### Point defects in crystals that contain iron: change in volume per atom and distance to the site's neighbours

Listed here are 19 point defects in crystals that contain iron with their change in volume per atom and distance to the site's neighbours, all calculated at the PET-OMat-S level using UPET.

| crystal | crystal structure | defect | change in volume (%) | mean distance to neighbours (Å) |
|---|---|---|---|---|
| YFe2 | cubic Laves | Zr-doped, cell of 24 atoms | -1.642 | 2.9870 |
| Zr2Fe | I4/mcm | 25% Mn | 0.212 | 2.7466 |
| FeNiPdPt | Pmmm | 12.5% Ga | 0.317 | 2.7046 |
| FeNiPt2 | P4/mmm | 25% Co | 0.365 | 2.6599 |
| Fe3Sn | Fm-3m | In-doped, cell of 32 atoms | 0.359 | 2.6186 |
| Fe2PtRu | P4/mmm | Mn-doped, cell of 32 atoms | -5.646 | 2.6045 |
| FeCo2Si | Heusler | Pb-doped, cell of 32 atoms | 3.498 | 2.6022 |
| FeSn | P6/mmm | Al-doped, cell of 36 atoms | -1.133 | 2.5750 |
| CrAl2FeCo4 | R-3m | 12.5% Cd | 1.568 | 2.5727 |
| Fe | bcc | 6.25% Ta | 3.588 | 2.5323 |
| FeCoNi | P3m1 | Pt-doped, cell of 27 atoms | -1.256 | 2.5318 |
| VAlFe2 | Heusler | Zn-doped, cell of 32 atoms | 1.335 | 2.5303 |
| MnFeCo6 | Pmm2 | Ru-doped, cell of 32 atoms | 1.280 | 2.5223 |
| MnFe2Ni9 | P4/mmm | 5.56% Co | -0.052 | 2.5022 |
| Fe3Si | Fm-3m | As-doped, cell of 32 atoms | 1.001 | 2.4330 |
| FeCo3S8 | R-3 | Cl-doped, cell of 24 atoms | 0.869 | 2.4063 |
| FeCu2GeS4 | I-42m | Ga-doped, cell of 32 atoms | 0.091 | 2.3180 |
| Fe2B | I4/mcm | 6.25% Ga | 2.516 | 2.3099 |
| BiFeO3 | R3c | Si-doped, cell of 30 atoms | -4.269 | 1.8664 |

The distance to the site's neighbours ranges from 1.8664 Å for Si-doped BiFeO3 to 2.9870 Å for Zr-doped YFe2. In this table there is no clear relation between distance to the site's neighbours and change in volume per atom. Pb-doped FeCo2Si and Al-doped FeSn have nearly the same distance to the site's neighbours (2.6022 Å and 2.5750 Å) but clearly different changes in volume per atom (3.498 % and -1.133 %).